Summary of maximum atomic spin moment and degree of spin polarisation near the Fermi level across crystals of three elements

For 7 crystals of three elements, the table lists maximum atomic spin moment and degree of spin polarisation near the Fermi level. These are calculated values, obtained with LDA in VASP 6.6.1. I should mention that the crystal structures were relaxed beforehand with PBE, not with the method used here. The mean atomic mass follows from the formula alone and needs no calculation of this kind.

```
crystal	structure	max. spin moment of an atom (μB)	degree of spin polarisation (%)	mean atomic mass (u)
FeCoPt2	P4/mmm	2.93	49	126
FeCoPd2	P4/mmm	2.95	69	82
Mn2Fe2Ni	Fmm2	2.35	27	56
FeCoNi2	P4/mmm	2.66	62	58
Fe2Co2Ni	I4mm	2.35	38	58
Cr2Fe2Ni	Fmm2	2.28	0	55
BaCo2As2	I4/mmm	0.43	19	81
```

FeCoPd2 has the highest degree of spin polarisation near the Fermi level in the table, at 69 %, and Cr2Fe2Ni the lowest, at 0 %. If you compare two crystals, the one with the higher degree of spin polarisation near the Fermi level usually has the larger maximum atomic spin moment as well.

There are exceptions, such as FeCoNi2 compared with FeCoPt2. The degree of spin polarisation near the Fermi level is higher for FeCoNi2, at 62 % rather than 49 %, and yet the maximum atomic spin moment is smaller, at 2.66 μB rather than 2.93 μB. For FeCoNi2 62 %, FeCoPd2 69 %, FeCoPt2 49 %, in which each step replaces one element by the one below it in its group, the degree of spin polarisation near the Fermi level does not move steadily in one direction.